The table lists the band gaps of 10 crystals of four elements, calculated with r2SCAN in VASP. All structures were taken from an earlier relaxation with PBEsol. The mean atomic mass needs no calculation, since it follows from each formula.

```
crystal,mean atomic mass (u),band gap (eV)
Sr2ZrSnO6 (Fm-3m),48.1,5.046
BaSc2TiO6 (Imm2),37.1,3.167
Sc2BiBrO4 (P4/mmm),55.3,2.551
YScInN3 (Pmmm),48.5,1.203
AlB3P2N2 (P3m1),18.7,1.183
HfTiRuN3 (Imm2),61.6,0.000
SiPbN2F2 (Cmmm),50.2,0.000
Ti2WMoC2 (P3m1),66.6,0.000
CrOsSb3As (Pm),113.7,0.000
HfV2PbO6 (Fm-3m),58.4,0.000
```

Most crystals with a larger band gap have a lower mean atomic mass, with some exceptions. Sr2ZrSnO6 and AlB3P2N2 go against this. Sr2ZrSnO6 has the larger band gap (5.046 eV against 1.183 eV), yet its mean atomic mass, 48.1 u, is higher than that of AlB3P2N2, 18.7 u. Crystals that contain oxygen, 4 in number, average 2.691 eV in band gap, compared with 0.398 eV for the rest. Whether every crystal listed here can actually be made is not settled by these calculations. Some of them are known only on paper.